### Data set on crystals that contain bismuth, with shear modulus, mean nearest-neighbour distance and elastic constant C44

For 11 crystals that contain bismuth, shear modulus, mean nearest-neighbour distance and elastic constant C44 were calculated with SevenNet-0 in SevenNet 0.13.0 and are given in the table.

| crystal | structure | shear modulus (GPa) | mean nearest-neighbour distance (Å) | C44 (GPa) |
|---|---|---|---|---|
| InAuBi | P4/nmm | 7.1 | 2.96 | 4 |
| HoPtBi | P4_2/mmc | 21.0 | 2.94 | 16 |
| Sr4Bi2O | I4/mmm | 13.3 | 2.89 | 10 |
| Nb3Bi | Pm-3n | 29.0 | 2.78 | 18 |
| GaIn2BiSe6 | R3 | 7.3 | 2.69 | 7 |
| NaBiF4 | R-3m | 22.6 | 2.36 | 21 |
| KHf2BiO6 | P4/mmm | 78.2 | 2.22 | 64 |
| LaGa2BiO6 | P4/mmm | 80.9 | 2.11 | 85 |
| ScAlBi2O6 | R3 | 50.5 | 2.03 | 45 |
| LaAl2BiO6 | P-3m1 | 27.2 | 1.98 | 101 |
| Ga6BiPO14 | R3m | 40.5 | 1.83 | 42 |

In most pairs of crystals, the one with the larger mean nearest-neighbour distance had the lower elastic constant C44. Against this tendency, LaGa2BiO6 had a larger mean nearest-neighbour distance than Ga6BiPO14 (2.11 Å and 1.83 Å) but a higher elastic constant C44 (85 GPa and 42 GPa). Likewise, HoPtBi had a larger mean nearest-neighbour distance than GaIn2BiSe6 (2.94 Å against 2.69 Å), while the elastic constant C44 of HoPtBi (16 GPa) was higher than that of GaIn2BiSe6 (7 GPa). The largest mean nearest-neighbour distance was found for InAuBi, at 2.96 Å. The smallest mean nearest-neighbour distance was that of Ga6BiPO14, at 1.83 Å.